Let me start with what is in the table: 9 crystals of space group P6_3/mmc and their minimum optical phonon frequency and mean nearest-neighbour distance, each value from a SevenNet calculation with SevenNet-l3i5.

| crystal | min. optical phonon at Γ (cm⁻¹) | mean nearest-neighbour distance (Å) |
|---|---|---|
| VMn2 | 99.64 | 2.36 |
| AlCuO2 | 71.12 | 1.89 |
| RbNiCl3 | 39.55 | 2.64 |
| YGaO3 | 99.49 | 2.01 |
| AlAgO2 | 46.71 | 1.99 |
| TaCr2 | 75.00 | 2.57 |
| TiMnN2 | 82.25 | 2.05 |
| MgScGe | -78.16 | 2.79 |
| AlAuO2 | 53.79 | 1.99 |

Knowing the minimum optical phonon frequency of one of these crystals wouldn't let us guess its mean nearest-neighbour distance with any confidence. If we look down the mean nearest-neighbour distance column, MgScGe has the largest mean nearest-neighbour distance, 2.79 Å, while AlCuO2 has the smallest mean nearest-neighbour distance, 1.89 Å. A negative value in this phonon table is shorthand for an imaginary frequency. Once you have one of those, you know the structure wouldn't stay in this form.